This table gathers calculated ionisation energy, minimum direct gap and electron affinity for 12 films that contain carbon. The calculations were done in the unnamed code with PBE.

```
crystal            crystal structure                    film  ionisation energy (eV)  minimum direct gap (eV)  electron affinity (eV)
GePb4C3(11-20)                  P3m1                   7.9 Å                   4.441                     0.21                   4.252
SiSnC2(11-20)                 P6_3mc                   8.4 Å                   4.684                     0.38                   4.300
SiGe6C(11-20)                   P3m1                   3.9 Å                   4.628                     0.52                   4.137
Ge2SnPb3C2(11-20)               P3m1                   4.1 Å                   4.522                     0.55                   4.041
Al4SiC2(11-20)                     –  7 Å, Si at the surface                   4.145                     0.57                   3.841
SiGe2Sn3C6(010)                   Cm                  10.2 Å                   5.038                     0.70                   4.451
Sc2SeC(11-20)                    R3m                   5.7 Å                   3.647                     0.73                   2.923
TiSiC2(11-20)                   P3m1                   6.4 Å                   4.292                     0.86                   3.454
Al2TeC(11-20)                    R3m                   7.2 Å                   4.686                     0.91                   3.856
K2PtC2(11-20)                  P-3m1                   5.2 Å                   1.346                     1.02                   0.683
SiC(110)                 zinc blende         4.6 Å, H-capped                   5.246                     2.87                   2.520
CO2(001)                    P4_12_12                   8.5 Å                   9.147                     5.76                   3.527
```

As a rule of thumb for this table, the minimum direct gap is smaller in crystals whose electron affinity is larger. SiGe2Sn3C6(010) and SiGe6C(11-20) go against this. Although SiGe2Sn3C6(010) has the larger electron affinity of the two, 4.451 eV against 4.137 eV, its minimum direct gap is larger, 0.70 eV against 0.52 eV.

Al2TeC(11-20) and Sc2SeC(11-20) are another exception: Al2TeC(11-20) has the larger electron affinity (3.856 eV against 2.923 eV), yet its minimum direct gap is larger, at 0.91 eV compared with 0.73 eV. The largest minimum direct gap belongs to CO2(001) (5.76 eV). The smallest minimum direct gap belongs to GePb4C3(11-20) (0.21 eV).